Maximum zone-centre phonon frequency without LO shift, minimum optical phonon frequency, mean nearest-neighbour distance and density across crystals of space group P4/mmm

This brief covers 10 crystals of space group P4/mmm. The maximum zone-centre phonon frequency without LO shift, minimum optical phonon frequency, mean nearest-neighbour distance and density in the table come from my MACE-MPA-0 calculations in MACE 0.3.16.

| crystal | max. phonon at Γ, no LO shift (cm⁻¹) | min. optical phonon at Γ (cm⁻¹) | mean nearest-neighbour distance (Å) | density (g/cm³) |
|---|---|---|---|---|
| ZrGeO4 | 626 | −307 | 2.16 | 5.96 |
| ScTaPb2O6 | 734 | −142 | 2.16 | 8.83 |
| K3Ta2NbO9 | 793 | −174 | 2.18 | 6.02 |
| TaNbN2 | 417 | −209 | 2.22 | 11.35 |
| Sc2InN3 | 581 | 88 | 2.26 | 5.68 |
| K3Ta2NbS9 | 337 | −125 | 2.63 | 4.10 |
| CuPd2Sn | 183 | 67 | 2.75 | 10.25 |
| K3Ta2NbSe9 | 188 | −67 | 2.76 | 5.27 |
| CaLiMg2 | 300 | 138 | 3.13 | 1.55 |
| K2HgSnI6 | 94 | −39 | 3.25 | 4.19 |

The highest minimum optical phonon frequency in the table belongs to CaLiMg2, at 138 cm⁻¹, and the lowest to ZrGeO4, at −307 cm⁻¹. Where the minimum optical phonon frequency is higher, the mean nearest-neighbour distance is usually larger too.

Sc2InN3 and K3Ta2NbSe9 do not fit the tendency. With 88 cm⁻¹ against −67 cm⁻¹, Sc2InN3 has the higher minimum optical phonon frequency, while its mean nearest-neighbour distance of 2.26 Å is smaller than the 2.76 Å of K3Ta2NbSe9. Down the group, the minimum optical phonon frequency grows step by step: K3Ta2NbO9 −174 cm⁻¹, K3Ta2NbS9 −125 cm⁻¹, K3Ta2NbSe9 −67 cm⁻¹. In the phonon table, a negative frequency marks an imaginary mode. Where one appears, the structure is not stable in this form.